We ran PBEsol calculations in CP2K for 12 crystals that contain lutetium, and the table gives their density and volume per atom. The mean atomic mass needs no calculation, since the formula already fixes it.

| crystal | structure | density (g/cm³) | mean atomic mass (u) | volume per atom (Å³) |
|---|---|---|---|---|
| LuB2C2 | P4/mbm | 7.705 | 44.12 | 9.51 |
| Lu2ScAlO6 | R-3 | 7.654 | 51.79 | 11.23 |
| LuY2B6 | R-3m | 6.642 | 46.40 | 11.60 |
| La2LuAlO6 | C2/m | 7.524 | 57.58 | 12.71 |
| LuIn3O6 | Cm | 7.653 | 61.54 | 13.35 |
| LuAgSO | I-4m2 | 8.160 | 82.72 | 16.83 |
| LuAgSi | P-62m | 9.300 | 103.64 | 18.50 |
| LuPd2Sb | Heusler | 11.330 | 127.39 | 18.67 |
| Lu2Pd2Pb | P4/mbm | 12.149 | 154.00 | 21.05 |
| Lu2BiN | P4/nmm | 11.124 | 143.23 | 21.38 |
| LuYCl5F | I4mm | 3.039 | 57.52 | 31.42 |
| LuYCl6 | Fm-3m | 2.874 | 59.57 | 34.42 |

In most pairs, the crystal with the higher density also has the higher mean atomic mass. Compare LuB2C2 with LuYCl6. With 7.705 g/cm³, LuB2C2 has a higher density than LuYCl6 (2.874 g/cm³), and still its mean atomic mass of 44.12 u is lower than that of LuYCl6, which is 59.57 u. Density is mean atomic mass over volume per atom, so the larger volume per atom of LuYCl6 (34.42 Å³ against 9.51 Å³ for LuB2C2) makes it less dense than LuB2C2 despite its heavier atoms.